### Computed volume per atom and density for crystals of four elements

This table contains volume per atom and density of 17 crystals of four elements, computed at the PBE level with VASP. The mean atomic mass is not a calculated result. It follows directly from the chemical formula.

| crystal | structure | volume per atom (Å³) | mean atomic mass (u) | density (g/cm³) |
|---|---|---|---|---|
| ZrAl3B3N | I-4m2 | 17.7 | 27.3 | 2.57 |
| CaTiOs2Br2 | P4mm | 25.2 | 104.7 | 6.91 |
| Sc2GaSbAs2 | P4mm | 22.8 | 71.9 | 5.24 |
| TaAu3PtIr2 | P4mm | 17.9 | 193.1 | 17.88 |
| In5Bi7Te5Se7 | Cm | 32.0 | 134.5 | 6.98 |
| Ba2CeSnO6 | Fm-3m | 16.4 | 62.9 | 6.38 |
| SiH8N2F6 | Fm-3m | 8.5 | 10.5 | 2.05 |
| ScBSbP3 | P-6m2 | 18.2 | 45.1 | 4.12 |
| Si3Bi2TeSe2 | I4/mmm | 24.7 | 98.5 | 6.62 |
| Y2SiClF | P3m1 | 27.1 | 52.1 | 3.19 |
| HgPtSeF3 | P1 | 20.8 | 88.6 | 7.09 |
| ZnCdSe4S2 | Cmmm | 24.9 | 69.7 | 4.65 |
| MgBe2SeO2 | P-6m2 | 13.1 | 25.5 | 3.25 |
| NaSc4HfNb3 | P-43m | 27.8 | 73.3 | 4.39 |
| MgCd2TeSe2 | P-3m1 | 30.4 | 89.1 | 4.87 |
| AlGeSbH2 | I-4m2 | 15.3 | 44.7 | 4.86 |
| LiScBH4 | F-43m | 11.2 | 9.5 | 1.42 |

Crystals with a higher density mostly have a higher mean atomic mass as well. An exception is seen for Ba2CeSnO6 and NaSc4HfNb3: Ba2CeSnO6 has the higher density of the two (6.38 g/cm³ against 4.39 g/cm³), yet its mean atomic mass is lower (62.9 u against 73.3 u). A volume per atom of 27.8 Å³ is found for NaSc4HfNb3, against 16.4 Å³ for Ba2CeSnO6. Because density is mean atomic mass over volume per atom, this larger volume makes NaSc4HfNb3 the less dense of the two, even with its heavier atoms. Another exception is found for HgPtSeF3 and CaTiOs2Br2. Although HgPtSeF3 has the higher density (7.09 g/cm³ against 6.91 g/cm³), its mean atomic mass of 88.6 u is lower than that of CaTiOs2Br2 (104.7 u). The mean density is 2.70 g/cm³ for the 3 crystals that contain boron and 6.03 g/cm³ for all others. TaAu3PtIr2 shows the highest density of the table and LiScBH4 the lowest. Calculations of this kind do not establish that every one of these crystals can be made. Some of them exist only on paper.